The table below lists the formation energy and elastic constant C33 of 7 crystals that contain lithium. All values were calculated with PBE in CP2K 2026.2.

```
crystal     structure  formation energy (eV/atom)  C33 (GPa)
NaLiTaNbO6         R3                     -2.6206      181.1
LiPbN        P4_2/mmc                      0.2192      111.5
KLiPbN2         P-4m2                      0.2776       68.1
Li5BrCl4         R-3m                     -1.8321       62.3
LiPbP        P4_2/mmc                     -0.1746       49.7
LiCuIBr           R3m                     -0.8245       44.5
LiPbAs       P4_2/mmc                     -0.2059       38.1
```

Knowing the elastic constant C33 of a crystal here does not say much about its formation energy. The highest elastic constant C33 is found for NaLiTaNbO6 and the lowest for LiPbAs, with values of 181.1 GPa and 38.1 GPa. For LiPbN 111.5 GPa, LiPbP 49.7 GPa, LiPbAs 38.1 GPa, where only one element is replaced by the next one down its group, the elastic constant C33 goes down with each step. Whether all of these crystals can be made is not something these calculations can show. Some of them exist only on paper.